For 17 crystals that contain germanium, the net spin moments per atom below were calculated with LDA in VASP. The structures had been relaxed beforehand with a different method, PBEsol. The mean atomic mass needs no calculation of the crystal. The formula gives it.

| crystal | mean atomic mass (u) | net moment per atom (μB) |
|---|---|---|
| Fe3Ge (P6_3/mmc) | 60.0 | 1.452 |
| Mn2IrGe (F-43m) | 93.7 | 0.750 |
| HfMn3Fe3Ge6 (P2) | 72.8 | 0.669 |
| HfMn3Fe3Si4Ge2 (P1) | 59.1 | 0.607 |
| Mn3Fe3Ge2 (Pmmm) | 59.7 | 0.599 |
| ZrFe6Ge6 (P6/mmm) | 66.3 | 0.544 |
| Mn2AlGaGe2 (P4mm) | 58.6 | 0.539 |
| MnGe (P2_13) | 63.8 | 0.530 |
| FeGe2Te2Se (P1) | 89.2 | 0.523 |
| Mn2SiGe (P2_1) | 52.6 | 0.445 |
| CoPdGe (P4/nmm) | 79.3 | 0.125 |
| GaCo4Ge3 (R3) | 65.4 | 0.083 |
| CeCu2SiGe (I4mm) | 73.6 | 0.080 |
| Co3Ge2Te2 (R-3m) | 82.5 | 0.004 |
| TiCoGe (P-62m) | 59.8 | 0.000 |
| TiCo6Si3Ge3 (P3m1) | 54.1 | 0.000 |
| CoRuSiGe (P2_1) | 65.2 | 0.000 |

MnGe and FeGe2Te2Se have nearly the same net spin moment per atom (0.530 μB and 0.523 μB), but their mean atomic mass differs clearly: 63.8 u against 89.2 u. No clear link between net spin moment per atom and mean atomic mass appears in these data. Those that contain cobalt, 6 in all, average 0.035 μB in net spin moment per atom. The remaining crystals average 0.613 μB.